## Films that contain titanium, calculated surface energy and mean nearest-neighbour distance

Calculations with PET-MAD-S 1.6 in UPET gave surface energy and mean nearest-neighbour distance for 15 films that contain titanium, as tabulated below.

| crystal | crystal structure | film | surface energy (J/m²) | mean nearest-neighbour distance (Å) |
|---|---|---|---|---|
| MgZr2TiBi2(100) | Immm | 6.3 Å | 1.083 | 2.9054 |
| TiAl2(010) | Pmmn | 9.4 Å | 1.656 | 2.7485 |
| TiAl(001) | C2/m | 13.0 Å | 2.531 | 2.7067 |
| TiTaSi2(100) | Immm | 7.1 Å | 2.057 | 2.5687 |
| TiRh(11-20) | WC type | 5.7 Å | 2.184 | 2.5535 |
| ZrTiSi3Ge(100) | C2 | 8.7 Å | 1.473 | 2.5186 |
| TiGaNiRu(110) | P4mm | 6.5 Å | 1.850 | 2.4843 |
| TiSiGe(110) | F222 | 4.3 Å | 1.806 | 2.4824 |
| HfTi2CN2(110) | I4/mmm | 8.9 Å | 1.379 | 2.0887 |
| TiW2CN2(11-20) | P-6m2 | 8.6 Å | 3.343 | 2.0878 |
| HfTiC2(10-10) | R-3m | 3.6 Å | 3.159 | 2.0750 |
| Ti2C(11-20) | R-3m | 6.1 Å | 3.186 | 2.0438 |
| Ti2N(001) | rutile | 9.1 Å | 2.938 | 2.0074 |
| TiNbO4(100) | Cmmm | 6.7 Å | 0.616 | 1.8955 |
| TiO2(010) | Pnma | 9.2 Å | 0.728 | 1.8072 |

The data show no consistent pattern between mean nearest-neighbour distance and surface energy. HfTi2CN2(110) (mean nearest-neighbour distance 2.0887 Å, surface energy 1.379 J/m²) and TiW2CN2(11-20) (mean nearest-neighbour distance 2.0878 Å, surface energy 3.343 J/m²) match closely in mean nearest-neighbour distance but not in surface energy.